AM05 calculations in VASP 6.6.1 gave the density, band gap and transverse speed of sound listed here for 17 crystals that contain nitrogen. The mean atomic mass is not a calculated result but follows from the formula.

```
crystal    structure  density (g/cm³)  band gap (eV)  mean atomic mass (u)  transverse speed of sound (km/s)
LaN        rock salt              7.0          0.000                    76                               3.1
InN      zinc blende              6.9          0.000                    64                               2.8
HfPN3           Amm2              5.9          0.806                    50                               3.4
InAlN2         P-4m2              5.5          1.173                    42                               3.8
GaN         P6_3/mmc              6.2          1.521                    42                               3.8
GaN         wurtzite              6.1          2.010                    42                               4.2
GaN      zinc blende              6.1          1.827                    42                               4.2
TiN        rock salt              5.5          0.000                    31                               6.0
Ti4C3N         Pm-3m              5.2          0.000                    30                               6.3
ScN        rock salt              4.4          0.000                    29                               6.1
TiPN3           Amm2              3.2          0.541                    24                               4.6
AlN         P6_3/mmc              3.5          3.421                    20                               6.0
AlN        rock salt              4.1          4.596                    20                               7.5
AlN         wurtzite              3.3          4.184                    20                               6.1
AlN      zinc blende              3.2          3.193                    20                               6.1
B3PN2          I-4m2              3.3          1.093                    15                               8.7
B3PN2           Imm2              3.3          0.434                    15                               8.7
```

Going down the group, the transverse speed of sound falls throughout: AlN (zinc blende) 6.1 km/s, GaN (zinc blende) 4.2 km/s, InN 2.8 km/s. Crystals with a higher transverse speed of sound mostly have a lower mean atomic mass. The trend fails for Ti4C3N against AlN (P6_3/mmc). With the higher transverse speed of sound (6.3 km/s against 6.0 km/s), Ti4C3N has the higher mean atomic mass (30 u against 20 u).